The table lists the Poisson's ratio and density of 8 crystals of space group Pnma that contain selenium, which we calculate with PET-OMat-S+D3(BJ) in UPET.

```
crystal  Poisson's ratio  density (g/cm³)
MoTeSe             0.254            7.492
In2SeS             0.266            5.057
ScSbSe3            0.277            5.758
HgSe               0.290            8.782
LaScSe3            0.297            5.580
SbAsSe3            0.319            5.744
LaYSe3             0.321            5.614
LaInSe3            0.336            6.252
```

HgSe has the highest density in the table (8.782 g/cm³), and In2SeS has the lowest density (5.057 g/cm³). We find no clear connection between the density and the Poisson's ratio here.